Results: gap between filled and empty levels, outward shift of the neighbours, defect formation energy and maximum shift of a host atom of oxygen vacancies in crystals that contain oxygen

The table below lists the gap between filled and empty levels, outward shift of the neighbours, defect formation energy and maximum shift of a host atom of 9 oxygen vacancies in crystals that contain oxygen, as calculated with rVV10 in the unnamed code.

| crystal | crystal structure | defect | gap between filled and empty levels (eV) | mean outward shift of neighbours (Å) | defect formation energy (eV) | max. shift of a host atom (Å) |
|---|---|---|---|---|---|---|
| CrO3 | Ama2 | O vacancy (site 1 of 3), cell of 31 atoms | 0.1 | 1.21 | 1.6 | 1.23 |
| WMoO6 | Pm | O vacancy (site 6 of 6), cell of 31 atoms | 0.0 | 0.49 | 3.6 | 0.51 |
| Sn2O3 | C2/m | O vacancy (site 1 of 3), cell of 29 atoms | 0.7 | 0.08 | 3.6 | 0.40 |
| MoO3 | P2_1/m | O vacancy (site 2 of 3), cell of 31 atoms | 0.0 | 0.01 | 4.5 | 0.20 |
| GeSnO2 | P4/nmm | O vacancy (next to 4 Ge), cell of 31 atoms | 0.3 | 0.00 | 4.1 | 0.05 |
| SnPbO2 | Pmm2 | O vacancy (next to 1 Pb and 3 Sn), cell of 23 atoms | 0.2 | −0.06 | 3.9 | 0.24 |
| PbO | Pbcm | O vacancy, cell of 31 atoms | 0.6 | −0.06 | 0.9 | 0.27 |
| Bi2SeO5 | Aem2 | O vacancy (site 5 of 6), cell of 31 atoms | 1.6 | −0.23 | 2.5 | 0.26 |
| HgO | Pnma | O vacancy, cell of 31 atoms | 1.2 | −0.28 | 0.5 | 0.39 |

An inverse relation between outward shift of the neighbours and gap between filled and empty levels is observed: a larger outward shift of the neighbours mostly goes with a smaller gap between filled and empty levels. A counterexample is the O vacancy in Sn2O3, whose outward shift of the neighbours (0.08 Å) is larger than that of the O vacancy in SnPbO2 (−0.06 Å) but whose gap between filled and empty levels (0.7 eV) is larger than the value for the O vacancy in SnPbO2 (0.2 eV).

All defects are taken as neutral. Their energies are given for exchange of atoms with the pure elements.